Computed ionisation energy, minimum direct gap and electron affinity for films with (11-20) faces that contain phosphorus

I ran vdW-DF-cx calculations in SIESTA 5.4.2 for 7 films with (11-20) faces that contain phosphorus, and the table below gives the ionisation energy, minimum direct gap and electron affinity that came out of them. Before these calculations, the structures were relaxed with PBEsol.

```
crystal         crystal structure    film  ionisation energy (eV)  minimum direct gap (eV)  electron affinity (eV)
Mg3P2(11-20)                P-3m1  12.4 Å                    4.16                     1.05                    3.11
Al2AsP(11-20)                 R3m  15.8 Å                    5.36                     1.48                    4.33
Ga2PN(11-20)                  R3m   5.3 Å                    5.08                     0.70                    4.39
In5SbP4(11-20)                R3m   6.4 Å                    4.98                     0.53                    4.48
B2PN(11-20)                   R3m   8.7 Å                    4.86                     0.93                    4.66
AlGa4P5(11-20)                R3m   5.8 Å                    5.34                     0.51                    4.98
Al3As2P(11-20)               P3m1   5.9 Å                    5.30                     0.39                    5.03
```

The electron affinity tends to move opposite to the minimum direct gap, in the sense that crystals whose minimum direct gap is larger mostly have a smaller electron affinity. An example that does not follow the pattern is Al2AsP(11-20), whose minimum direct gap of 1.48 eV exceeds the 1.05 eV of Mg3P2(11-20), while the electron affinity of Al2AsP(11-20) (4.33 eV) is larger than that of Mg3P2(11-20) (3.11 eV). No crystal in the table has a minimum direct gap above that of Al2AsP(11-20), which is 1.48 eV, or below that of Al3As2P(11-20), which is 0.39 eV.